**Films that contain oxygen: electron affinity, ionisation energy and band gap**

Here we compare 8 films that contain oxygen by their electron affinity, ionisation energy and band gap. All values come from calculations with HSE06@PBE in GPAW. PBE provides the relaxed crystal structures that these calculations start from.

| crystal | crystal structure | film | electron affinity (eV) | ionisation energy (eV) | band gap (eV) |
|---|---|---|---|---|---|
| MgO(11-20) | P6_3/mmc | 3.5 Å | 2.26 | 6.809 | 4.545 |
| MgZnO2(11-20) | P3m1 | 9.9 Å | 3.51 | 7.256 | 3.751 |
| In2O3(010) | Pbcn | 5.6 Å | 5.70 | 7.590 | 1.889 |
| MgGeO3(100) | C2/m | 11.6 Å | 4.81 | 8.194 | 3.383 |
| GeO2(001) | rutile | 10.2 Å | 6.30 | 8.382 | 2.079 |
| CaWO4(001) | I4_1/a | 8.6 Å | 3.05 | 8.859 | 5.812 |
| NbGaO4(100) | Cmmm | 6.5 Å | 5.20 | 8.933 | 3.736 |
| SiGeO4(010) | P2_1/c | 10.9 Å | 5.17 | 9.752 | 4.578 |

As a rule, the electron affinity is smaller where the band gap is larger. Compare SiGeO4(010) with MgZnO2(11-20): the band gap is 4.578 eV for SiGeO4(010) and 3.751 eV for MgZnO2(11-20), while the electron affinity is 5.17 eV and 3.51 eV. So the crystal with the larger band gap here has the larger electron affinity.